For 11 crystals of 5 elements, the mean nearest-neighbour distance and band gap were calculated with PBEsol using SIESTA. The results are given in the table.

```
crystal,structure,mean nearest-neighbour distance (Å),band gap (eV)
In4Ni5Cu2Ag2Pd3,Cm,2.617,0.0
Ti2TaNbV4Si8,Amm2,2.566,0.0
ZrHfTiNbSi4,Pm,2.530,0.0
Ga2InSbAsP,Pmn2_1,2.491,0.0
Mg2Ge2SbAs2P,C2,2.466,0.6
Mg3Zn2CdSe3S3,Cm,2.449,1.7
Ti4Ni4PtSiGe2,Pm,2.416,0.0
ZnCu2SiSe3S,P1,2.275,1.0
RbSrLaMoO6,F-43m,2.185,1.8
YScAlGaN4,Cm,2.116,1.0
Rb2KTa3B2O12,Amm2,1.851,2.6
```

In general, the mean nearest-neighbour distance is smaller where the band gap is larger. Although the band gap of Mg2Ge2SbAs2P (0.6 eV) is larger than that of Ti4Ni4PtSiGe2 (0.0 eV), the mean nearest-neighbour distance of Mg2Ge2SbAs2P (2.466 Å) is larger than that of Ti4Ni4PtSiGe2 (2.416 Å). With 2.617 Å, the mean nearest-neighbour distance of In4Ni5Cu2Ag2Pd3 is the largest in the set. With 1.851 Å, that of Rb2KTa3B2O12 is the smallest.